### Comparison of formation energy and volume per atom across crystals that contain zinc

The following values of formation energy and volume per atom were computed for 18 crystals that contain zinc. All calculations were performed with PBE+D3(BJ) in CP2K 2026.2.

```
crystal	structure	formation energy (eV/atom)	volume per atom (Å³)
ZnCdHgTe3	P3m1	-0.257	32.99
Zn2BiBr	R3m	-0.149	30.86
SrCa3Zn2As4	Amm2	-0.768	28.25
Zn3Te2Se	P3m1	-0.472	26.67
ZnSnAs2	I-42d	-0.127	25.57
ZnSnAs2	P-4m2	-0.122	25.53
Zn3CdTeSe2S	Cmm2	-0.607	24.80
ZnGeAs2	R3m	-0.055	22.99
ZnSe	zinc blende	-0.673	22.84
ZnHgNCl	P3m1	0.106	21.27
Zn3As2	Pn-3m	0.088	20.32
Zn3P2	Pn-3m	0.034	17.97
LiZnAs	half-Heusler	-0.516	16.88
ZnAgN	P6_3/mmc	0.478	13.46
ZnIn2O4	spinel	-1.512	13.11
Zn2GeSnN4	Pc	-0.132	12.67
ZnO	wurtzite	-1.429	12.16
MgZnO2	R3m	-2.016	12.16
```

If the crystals are sorted by formation energy, the values of volume per atom show no recognisable trend. Of the crystals listed, ZnAgN has the highest formation energy (0.478 eV/atom), while MgZnO2 has the lowest formation energy (-2.016 eV/atom).